This table gives calculated density, formation energy and volume per atom for 11 crystals that contain selenium. The method is r2SCAN+rVV10, and the calculations were done in VASP. The mean atomic mass is not a calculated result. It follows from the chemical formula. Calculations of this kind do not show whether all of these crystals can be made. Some of them exist only on paper.

```
crystal     structure  density (g/cm³)  formation energy (eV/atom)  mean atomic mass (u)  volume per atom (Å³)
Sc2SeO2        I4/mmm              4.5                      −3.235                  40.2                 14.70
Sc2TeSe2          R3m              4.8                      −1.729                  75.1                 25.90
CrSe2        P6_3/mmc              6.1                      −0.426                  70.0                 18.98
Hg5TeSe4        I-4m2              7.9                      −0.197                 144.6                 30.34
ZnGeSe           P3m1              6.2                      −0.030                  72.3                 19.32
Sn6Te2Se3S       C2/m              6.1                      −0.378                 103.0                 27.93
MoSeS          P6_3mc              6.0                      −0.637                  69.0                 19.02
WMoSeS3          P3m1              6.7                      −0.917                  75.8                 18.73
Bi2SeO2        I4/mmm              9.6                      −1.160                 105.8                 18.35
SbAsTe2Se         R3m              6.1                      −0.115                 106.2                 28.75
Ge4Se3S            Cc              5.1                      −0.240                  69.9                 22.91
```

ZnGeSe has the highest formation energy in the table, −0.030 eV/atom. The lowest formation energy belongs to Sc2SeO2, at −3.235 eV/atom. The formation energy mostly follows the volume per atom. A larger volume per atom usually comes with a higher formation energy. Compare Sc2TeSe2 with CrSe2. With 25.90 Å³ against 18.98 Å³, Sc2TeSe2 has the larger volume per atom. Its formation energy, however, is lower, at −1.729 eV/atom against −0.426 eV/atom. Likewise, Sn6Te2Se3S has a larger volume per atom than ZnGeSe (27.93 Å³ against 19.32 Å³), while its formation energy is lower (−0.378 eV/atom against −0.030 eV/atom).